Computed elastic constant C13 and volume per atom for crystals of four elements

The elastic constant C13 and volume per atom of 14 crystals of four elements were computed at the SevenNet-0 level with SevenNet 0.13.0. The table below gives the results.

```
crystal     structure  C13 (GPa)  volume per atom (Å³)
K2NbBiO6       P4/mmm      33.79                14.443
KLaRu2O6       P4/mmm     113.36                12.583
CaTiO2F2          R3m      96.00                11.524
Ba3Sc2O5F2     I4/mmm      30.33                16.562
TaVCN           P-6m2     160.32                11.602
GeSnCO            R3m      59.07                15.500
Hf2Ti2VN5         R3m     218.89                10.366
HfTiPb2O6         R3m      70.61                13.663
Zr2Cr2SiC3       P3m1     178.00                12.079
ScAl2GaN4        P3m1     113.38                11.831
DyY2ClO4       P4/mmm      19.54                17.130
Sr2ZrTaO6      P4/mmm      84.11                14.139
In2CdSnO6       P-6m2      84.66                14.239
Mg6Cd2CN       P4/mmm      49.46                17.513
```

Crystals with a larger volume per atom mostly had a lower elastic constant C13. Zr2Cr2SiC3 and CaTiO2F2 went against this tendency. Zr2Cr2SiC3 had the larger volume per atom (12.079 Å³ against 11.524 Å³), yet its elastic constant C13 (178.00 GPa) was higher than that of CaTiO2F2 (96.00 GPa). The elastic constant C13 was highest for Hf2Ti2VN5, with 218.89 GPa, and lowest for DyY2ClO4, with 19.54 GPa.